We consider 13 crystals that contain iridium. Their mean nearest-neighbour distance and density of states near the Fermi level, given in the table, are results of PBEsol calculations carried out in Quantum ESPRESSO 7.5. The mean atomic mass in the table is not a result of the calculations. It follows directly from the chemical formula.

```
crystal,structure,mean nearest-neighbour distance (Å),DOS within 0.2 eV of the Fermi level (states/eV per atom),mean atomic mass (u)
CoPtIr2Si4,Pm,2.351,0.3,94
Cu2RhIr,P3m1,2.566,0.9,106
Pt3IrSi2Ge2,Pm,2.437,0.2,122
CoIr2Si6,P-3m1,2.361,0.3,68
PdIr2RuGe4,Pm,2.472,0.4,110
YIr3B2,P6/mmm,2.361,0.3,115
NbAl2Ir,I-4m2,2.720,0.6,85
TiIrSi2,P2_1/m,2.426,0.5,74
IrSiGe,P6_3/mmc,2.575,0.8,98
IrGe,Pnma,2.481,0.6,132
TiIrSi,P-62m,2.483,0.7,89
CoIrRu,I4mm,2.562,1.2,117
ZrTiIr4,F-43m,2.716,1.1,151
```

Among these crystals, NbAl2Ir has the largest mean nearest-neighbour distance and CoPtIr2Si4 the smallest. On the whole, crystals with a larger mean nearest-neighbour distance also have a higher density of states near the Fermi level. Consider, as a counterexample, NbAl2Ir and CoIrRu. The mean nearest-neighbour distance is 2.720 Å for NbAl2Ir and 2.562 Å for CoIrRu, whereas the density of states near the Fermi level is 0.6 states/eV per atom and 1.2 states/eV per atom, so the density of states near the Fermi level of NbAl2Ir is lower despite its larger mean nearest-neighbour distance. With mean nearest-neighbour distances of 2.720 Å and 2.716 Å, NbAl2Ir and ZrTiIr4 are almost alike in this respect, yet the density of states near the Fermi level is 0.6 states/eV per atom for the one and 1.1 states/eV per atom for the other.